Computed values: density of states near the Fermi level, distance to the site's neighbours and change in volume per atom of gold-doped crystals

In this example, VASP and r2SCAN were used to calculate the density of states near the Fermi level, distance to the site's neighbours and change in volume per atom for 14 gold-doped crystals, and the results are collected in the table below.

```
crystal   crystal structure                      defect  DOS within 0.4 eV of the Fermi level (states/eV per atom)  mean distance to neighbours (Å)  change in volume (%)
Mg3InAg4               R-3m  Au-doped, cell of 32 atoms                                                      0.251                           3.0511                 −0.08
NiSi                   Pmmn  Au-doped, cell of 32 atoms                                                      0.319                           2.5858                  3.37
MoP                 WC type  Au-doped, cell of 36 atoms                                                      0.360                           2.5535                  1.28
In2Ag                I4/mcm  Au-doped, cell of 24 atoms                                                      0.368                           2.9326                 −0.14
Al2NiPt              I4/mmm  Au-doped, cell of 32 atoms                                                      0.375                           2.8043                  0.76
In2Pt          antifluorite  Au-doped, cell of 24 atoms                                                      0.390                           2.8384                  0.87
Mg                      fcc  Au-doped, cell of 27 atoms                                                      0.430                           3.0653                 −2.73
YRh2Si2              I4/mmm  Au-doped, cell of 25 atoms                                                      0.442                           2.5070                  0.88
AlPt3                P4/mbm  Au-doped, cell of 32 atoms                                                      0.478                           2.8504                  0.47
TiPd2                I4/mmm  Au-doped, cell of 27 atoms                                                      0.574                           2.9189                  0.59
CuPt7                 Fm-3m  Au-doped, cell of 32 atoms                                                      1.099                           2.7848                  0.49
PtIr                   R-3m  Au-doped, cell of 32 atoms                                                      1.239                           2.7826                  0.40
V3Pd                  Pm-3n  Au-doped, cell of 32 atoms                                                      1.277                           2.7014                  0.48
Cr3Rh                 Pm-3n  Au-doped, cell of 32 atoms                                                      1.323                           2.6397                  1.09
```

One trend stands out: when the change in volume per atom is larger, the distance to the site's neighbours is in most cases smaller. Looking closely, Au-doped In2Pt and Au-doped V3Pd do not fit the pattern. The change in volume per atom is 0.87 % for Au-doped In2Pt and 0.48 % for Au-doped V3Pd, while the distance to the site's neighbours is 2.8384 Å for Au-doped In2Pt and 2.7014 Å for Au-doped V3Pd, so the distance to the site's neighbours of Au-doped In2Pt is larger.